In this table, 8 crystals of space group P3m1 appear with their formation energy and density. None of the numbers were measured. All were calculated with r2SCAN in the unnamed plane-wave code.

| crystal | formation energy (eV/atom) | density (g/cm³) |
|---|---|---|
| GeSnC4 | 1.1252 | 5.822 |
| AgAuPd2Sn | -0.1969 | 11.192 |
| TiIn2Ag | 0.0961 | 7.689 |
| ZnCd5Se3S3 | -0.7990 | 5.105 |
| AlCuAg2 | -0.0001 | 8.257 |
| Ni2CuPb | 0.2164 | 11.690 |
| TaWSiC | -0.1531 | 12.804 |
| HfNbW2N4 | -0.7414 | 13.588 |

The highest density in the table belongs to HfNbW2N4, at 13.588 g/cm³, and the lowest to ZnCd5Se3S3, at 5.105 g/cm³. Between density and formation energy there is no evident trend across the listed crystals.